**Crystals of space group Amm2 that contain tin: calculated formation energy, density and volume per atom**

We calculated the formation energy, density and volume per atom of 12 crystals of space group Amm2 that contain tin with PBE in CP2K, and the table collects the results.

```
crystal        formation energy (eV/atom)  density (g/cm³)  volume per atom (Å³)
Sr3HfTiSnO9                         −2.87            6.154                13.526
Ba3Ti2SnO9                          −2.74            6.125                13.925
KScSn2O6                            −1.77            4.926                14.072
Ba2TiSnO6                           −2.58            6.176                14.445
ZrHfSn2Pb4O12                       −1.85            8.700                14.582
BaSn2PbO6                           −1.65            7.552                14.907
Si2Sn3C3                             0.92            4.940                18.837
Si3Ge3SnC                            0.40            4.675                19.219
Sc3CdAg2Sn3                         −0.39            6.728                22.465
Ge7Sn                                0.04            5.080                25.624
Y2GaSn2Bi                           −0.49            7.058                27.210
Sn2Pb4TeSeS4                        −0.47            6.480                29.920
```

The volume per atom and the formation energy tend to rise together: a larger volume per atom usually means a higher formation energy. For Y2GaSn2Bi and Si2Sn3C3, the volume per atom is 27.210 Å³ and 18.837 Å³, and the formation energy is −0.49 eV/atom and 0.92 eV/atom. Here the crystal with the larger volume per atom has the lower formation energy, against the tendency.